For 9 films with (110) faces I computed surface energy, mean nearest-neighbour distance and band gap at the vdW-DF-C09 level in SIESTA 5.4.2. The table gives the values.

\begin{tabular}{lrrrrr}
\hline
crystal & crystal structure & film & surface energy (J/m²) & mean nearest-neighbour distance (Å) & band gap (eV) \\
\hline
InSb(110) & zinc blende & 13.8 Å & 0.538 & 2.8390 & 0.488 \\
CdTe(110) & zinc blende & 9.3 Å & 0.397 & 2.7882 & 1.547 \\
InNi2Sn(110) & Heusler & 4.5 Å & 1.167 & 2.6632 & 0.000 \\
MoSi2(110) & I4/mmm & 13.5 Å & 2.707 & 2.5634 & 0.000 \\
V(110) & bcc & 12.6 Å & 3.046 & 2.5016 & 0.000 \\
GaAs(110) & zinc blende & 12.1 Å & 0.810 & 2.4674 & 0.958 \\
GaAgSe2(110) & I-42d & 8.4 Å & 0.458 & 2.4624 & 1.436 \\
Ga4Ni3(110) & C2/m & 10.9 Å & 1.621 & 2.3924 & 0.000 \\
MgZnO2(110) & P4/mmm & 10.7 Å & 1.242 & 2.1182 & 1.451 \\
\hline
\end{tabular}

The band gap and the surface energy tend to move in opposite directions: a larger band gap usually comes with a lower surface energy. This does not hold for MgZnO2(110) and InSb(110). Although MgZnO2(110) has the larger band gap (1.451 eV against 0.488 eV), its surface energy of 1.242 J/m² is higher than that of InSb(110), 0.538 J/m².